Calculations with revPBE in SIESTA gave the degree of spin polarisation near the Fermi level and maximum atomic spin moment shown here. The table contains 11 crystals that contain cobalt. Atomic positions and cells were relaxed beforehand with PBEsol. The mean atomic mass is not a result of the calculations. It follows from the formula.

<table>
<tr><th>crystal</th><th>structure</th><th>degree of spin polarisation (%)</th><th>max. spin moment of an atom (μB)</th><th>mean atomic mass (u)</th></tr>
<tr><td>CoAgAu2</td><td>C2/m</td><td>70.46</td><td>1.8</td><td>140</td></tr>
<tr><td>CoNiPt2</td><td>Pmmm</td><td>56.21</td><td>1.9</td><td>127</td></tr>
<tr><td>InCoAu</td><td>P6_3/mmc</td><td>54.86</td><td>0.9</td><td>124</td></tr>
<tr><td>In2Co3Pd3Sb2</td><td>Pmm2</td><td>31.54</td><td>1.2</td><td>97</td></tr>
<tr><td>Fe2Co2NiPt</td><td>Amm2</td><td>59.25</td><td>2.8</td><td>81</td></tr>
<tr><td>Mn2CoCuSb2</td><td>P-4m2</td><td>96.89</td><td>3.7</td><td>79</td></tr>
<tr><td>Co4NiRu3</td><td>Amm2</td><td>2.12</td><td>1.5</td><td>75</td></tr>
<tr><td>CoNiPd</td><td>P3m1</td><td>72.83</td><td>1.8</td><td>75</td></tr>
<tr><td>CoPdSi</td><td>Amm2</td><td>42.55</td><td>0.9</td><td>64</td></tr>
<tr><td>FeCoNi</td><td>I4mm</td><td>68.10</td><td>2.6</td><td>58</td></tr>
<tr><td>AlCo</td><td>R-3m</td><td>43.46</td><td>0.7</td><td>43</td></tr>
</table>

- The degree of spin polarisation near the Fermi level ranges from 2.12 % for Co4NiRu3 to 96.89 % for Mn2CoCuSb2.
- Crystals with a larger maximum atomic spin moment mostly have a higher degree of spin polarisation near the Fermi level as well. This is a tendency, and exceptions occur.
- Fe2Co2NiPt and CoNiPd form an exception. The maximum atomic spin moment of Fe2Co2NiPt is 2.8 μB, against 1.8 μB for CoNiPd. The degree of spin polarisation near the Fermi level of Fe2Co2NiPt is 59.25 %, which is lower than the 72.83 % of CoNiPd.